**Comparison of point defects in crystals that contain oxygen by distance to the site's neighbours and change in volume per atom**

Here you will find 18 point defects in crystals that contain oxygen with their distance to the site's neighbours and change in volume per atom, each value calculated using PET-OMat-S+D3(BJ) as implemented in UPET.

| crystal | crystal structure | defect | mean distance to neighbours (Å) | change in volume (%) |
|---|---|---|---|---|
| BaSnP2O8 | C2/m | 12.5% Si | 1.6357 | 1.06 |
| SiO2 | C2/c | H-doped, cell of 24 atoms | 1.6724 | 0.76 |
| ZrHf3O8 | I-42m | Si-doped, cell of 48 atoms | 1.6929 | -1.03 |
| TiO2 | C2 | 12.5% Al | 1.7719 | -2.37 |
| ZrHfTi2O8 | P2 | Ta-doped, cell of 24 atoms | 1.9546 | 2.25 |
| ZnO | wurtzite | 25% N | 1.9785 | -0.57 |
| MgZn3O4 | P-43m | Cu-doped, cell of 32 atoms | 1.9927 | -0.31 |
| ZnCdO2 | R3m | 25% Mg | 2.0122 | -0.16 |
| Ba2HfTiO6 | Fm-3m | Fe-doped, cell of 40 atoms | 2.0220 | -0.05 |
| GeO2 | P4_12_12 | In-doped, cell of 24 atoms | 2.0510 | 4.29 |
| SrTiO3 | I4/mcm | Sc-doped, cell of 40 atoms | 2.0600 | 1.68 |
| TaNO | P2_1/c | C-doped, cell of 24 atoms | 2.1086 | 0.59 |
| La2O3 | P-3m1 | Zr-doped, cell of 30 atoms | 2.2556 | -2.66 |
| MgZnGeO4 | Imma | Au-doped, cell of 28 atoms | 2.2675 | 3.28 |
| LiCdPO4 | C2 | Hg-doped, +1.6% biaxial strain in the (110) plane, cell of 35 atoms | 2.2840 | 0.35 |
| Mg3ZnO4 | P4/mmm | P-doped, +1.6% biaxial strain in the (001) plane, cell of 32 atoms | 2.3085 | 2.37 |
| Na2AlInSi4O12 | C2 | Sr-doped, cell of 40 atoms | 2.4981 | 1.64 |
| Ba3HfTi2O9 | Pmm2 | Sr-doped, cell of 30 atoms | 2.8661 | -1.26 |

The change in volume per atom spans a range from -2.66 % for Zr-doped La2O3 up to 4.29 % for In-doped GeO2, which mark the smallest and largest values in the set. The change in volume per atom does not appear to depend in any clear way on the distance to the site's neighbours for these crystals. Zr-doped La2O3 and Hg-doped LiCdPO4 have nearly the same distance to the site's neighbours (2.2556 Å and 2.2840 Å), but their changes in volume per atom differ clearly: -2.66 % against 0.35 %.